Comparing Fermi velocity and density of states near the Fermi level across crystals that contain aluminium

Below are 17 crystals that contain aluminium. Their Fermi velocity and density of states near the Fermi level come from calculations with WC in Elk. Before these calculations, the structures had been relaxed with a different method, PBEsol. Unlike the other columns, the mean atomic mass is not calculated. It is taken from the formula.

| crystal | mean Fermi velocity (×10⁵ m/s) | mean atomic mass (u) | DOS within 0.2 eV of the Fermi level (states/eV per atom) |
|---|---|---|---|
| Al2CoRu (P4/mmm) | 3.91 | 53.5 | 0.558 |
| AlP (NiAs type) | 5.77 | 29.0 | 0.169 |
| AlAg (Pmmn) | 9.29 | 67.4 | 0.230 |
| TiTaAl2 (Pmmm) | 4.13 | 70.7 | 0.629 |
| MnAl2 (fluorite) | 4.25 | 36.3 | 0.827 |
| AlNiCuIr (P4mm) | 3.19 | 85.4 | 0.662 |
| Li2TiAl (Heusler) | 3.41 | 22.2 | 0.571 |
| AlP (rock salt) | 6.51 | 29.0 | 0.331 |
| AlAg (NiAs type) | 8.25 | 67.4 | 0.334 |
| AlCuAg (half-Heusler) | 11.46 | 66.1 | 0.381 |
| VAlCo2 (Heusler) | 2.37 | 48.9 | 0.533 |
| AlSb (I-4m2) | 11.62 | 74.4 | 0.389 |
| AlCu (NiAs type) | 7.31 | 45.3 | 0.319 |
| TiAlCoRh (P4mm) | 2.67 | 59.2 | 0.631 |
| LiAlAgAu (F-43m) | 12.14 | 84.7 | 0.264 |
| Al3Co (P4/mmm) | 5.82 | 35.0 | 0.440 |
| AlCuAg (P3m1) | 9.23 | 66.1 | 0.304 |

The Fermi velocity is highest for LiAlAgAu, at 12.14 ×10⁵ m/s. It is lowest for VAlCo2, at 2.37 ×10⁵ m/s. There is a trend in the table. Crystals with a higher density of states near the Fermi level tend to have a lower Fermi velocity. AlSb does not fit the trend when compared with AlP (NiAs type). It has the higher density of states near the Fermi level of the two (0.389 states/eV per atom and 0.169 states/eV per atom). However, its Fermi velocity is higher (11.62 ×10⁵ m/s and 5.77 ×10⁵ m/s). Taking only the 5 crystals that contain silver, the mean Fermi velocity is 10.07 ×10⁵ m/s. Taking all the others, it is 5.08 ×10⁵ m/s.